The data cover 10 crystals with the wurtzite structure. For each one the table gives the elastic constant C11, lattice parameter c and estimated Vickers hardness. We calculated them with SevenNet-l3i5, using SevenNet 0.13.0.

| crystal | C11 (GPa) | c (Å) | estimated Vickers hardness (GPa) |
|---|---|---|---|
| SiC | 393 | 5.07 | 19 |
| InAs | 80 | 7.12 | 3 |
| InP | 112 | 6.89 | 5 |
| InSb | 54 | 7.69 | 2 |
| SiGe | 127 | 6.49 | 6 |
| AlN | 366 | 5.01 | 17 |
| BN | 801 | 4.22 | 42 |
| InN | 197 | 5.79 | 8 |
| GeSn | 75 | 7.11 | 3 |
| SiSn | 85 | 7.05 | 4 |

In most cases, the elastic constant C11 is higher where the estimated Vickers hardness is higher. This is a tendency, not a rule. Of the crystals listed, 3 contain nitrogen. On average their elastic constant C11 is 455 GPa. The other crystals average 132 GPa.